Calculated mean nearest-neighbour distance and formation energy of crystals of space group Pm

For 9 crystals of space group Pm, the table reports the mean nearest-neighbour distance and formation energy as calculated with AM05 in SIESTA 5.4.2.

\begin{tabular}{lrr}
\hline
crystal & mean nearest-neighbour distance (Å) & formation energy (eV/atom) \\
\hline
Al2GaIn5Sb2P6 & 2.51 & -0.18 \\
Pd3RuSi2Ge2 & 2.46 & -0.54 \\
MgZn3O4 & 1.98 & -1.72 \\
MgZn6CdO8 & 1.99 & -1.51 \\
CoNi3Si2Ge2 & 2.30 & -0.45 \\
Al5Ga3Sb4As4 & 2.54 & -0.21 \\
HfTiWMoO8 & 1.98 & -2.50 \\
ZnCd3S4 & 2.44 & -0.63 \\
TiNbWMoO8 & 1.96 & -2.33 \\
\hline
\end{tabular}

In most pairs of crystals, the one with the higher formation energy also has the larger mean nearest-neighbour distance. One exception involves Al2GaIn5Sb2P6 and Al5Ga3Sb4As4. The formation energy of Al2GaIn5Sb2P6 (−0.18 eV/atom) exceeds that of Al5Ga3Sb4As4 (−0.21 eV/atom), while its mean nearest-neighbour distance (2.51 Å) is smaller than that of Al5Ga3Sb4As4 (2.54 Å). No crystal here exceeds Al2GaIn5Sb2P6 in formation energy (−0.18 eV/atom), and none falls below HfTiWMoO8 (−2.50 eV/atom). The 4 crystals that contain oxygen have a mean formation energy of −2.02 eV/atom, the others a mean of −0.40 eV/atom.